**Work function and net spin moment per atom for a set of films with (11-20) faces**

The table below lists the work function and net spin moment per atom of 6 films with (11-20) faces. All values were calculated with vdW-DF-cx in SIESTA. All structures used here were first relaxed with PBEsol.

| crystal | crystal structure | film | work function (eV) | net moment per atom (μB) |
|---|---|---|---|---|
| Mn2ZnO6(11-20) | P-31m | 9.6 Å | 6.4 | 0.44 |
| CrAgTeSe(11-20) | R3m | 8.6 Å | 5.1 | 0.75 |
| NiPt(11-20) | WC type | 8.0 Å | 5.0 | 0.54 |
| CrAgS2(11-20) | R3m | 3.5 Å | 4.9 | 0.75 |
| CoRh(11-20) | WC type | 6.5 Å | 4.3 | 1.21 |
| CoNiRu(11-20) | P3m1 | 3.8 Å | 4.1 | 0.78 |

Of all the crystals listed, CoRh(11-20) has the largest net spin moment per atom, at 1.21 μB. The smallest value belongs to Mn2ZnO6(11-20), at 0.44 μB. The work function and the net spin moment per atom tend to move in opposite directions here: a larger work function usually comes with a smaller net spin moment per atom. The trend does not hold for CrAgTeSe(11-20) and NiPt(11-20). The work function is 5.1 eV for CrAgTeSe(11-20) and 5.0 eV for NiPt(11-20), while the net spin moment per atom is 0.75 μB and 0.54 μB respectively, so the net spin moment per atom of CrAgTeSe(11-20) is larger.